### Formation energy, band gap, density and mean nearest-neighbour distance across crystals of space group P2/c

Below are formation energy, band gap, density and mean nearest-neighbour distance of 10 crystals of space group P2/c. None of the values is measured. They were computed in VASP 6.6.1 with PBE.

| crystal | formation energy (eV/atom) | band gap (eV) | density (g/cm³) | mean nearest-neighbour distance (Å) |
|---|---|---|---|---|
| ZrGeO4 | -2.4337 | 3.31 | 4.96 | 1.93 |
| MnMoN | -0.2407 | 0.00 | 8.28 | 2.02 |
| ZnSnO3 | -1.3799 | 0.00 | 6.58 | 2.03 |
| Ti4CN | -0.9899 | 0.00 | 4.60 | 2.08 |
| Hf4CN | -0.9576 | 0.00 | 12.69 | 2.24 |
| Zr4CN | -0.9497 | 0.00 | 6.38 | 2.27 |
| CoNiCu2 | 0.0482 | 0.00 | 8.89 | 2.47 |
| SiGe | 0.2902 | 0.00 | 4.84 | 2.54 |
| NaSbSe2 | -0.6442 | 0.66 | 4.47 | 2.73 |
| GeSn | 0.1628 | 0.00 | 6.65 | 2.78 |

For mean nearest-neighbour distance, GeSn leads with 2.78 Å. ZrGeO4 comes last with 1.93 Å. The trend is positive. A higher formation energy usually comes with a larger mean nearest-neighbour distance. The trend fails for MnMoN and Hf4CN. By formation energy, MnMoN is ahead: -0.2407 eV/atom against -0.9576 eV/atom. By mean nearest-neighbour distance, the result is smaller for MnMoN: 2.02 Å against 2.24 Å. Another departure involves CoNiCu2 and NaSbSe2. With 0.0482 eV/atom, CoNiCu2 exceeds the -0.6442 eV/atom of NaSbSe2 in formation energy. The mean nearest-neighbour distance of CoNiCu2 still does not follow. At 2.47 Å, it is smaller than the 2.73 Å of NaSbSe2. One element steps down its group in the series Ti4CN 2.08 Å, Zr4CN 2.27 Å, Hf4CN 2.24 Å. The mean nearest-neighbour distance follows no single direction.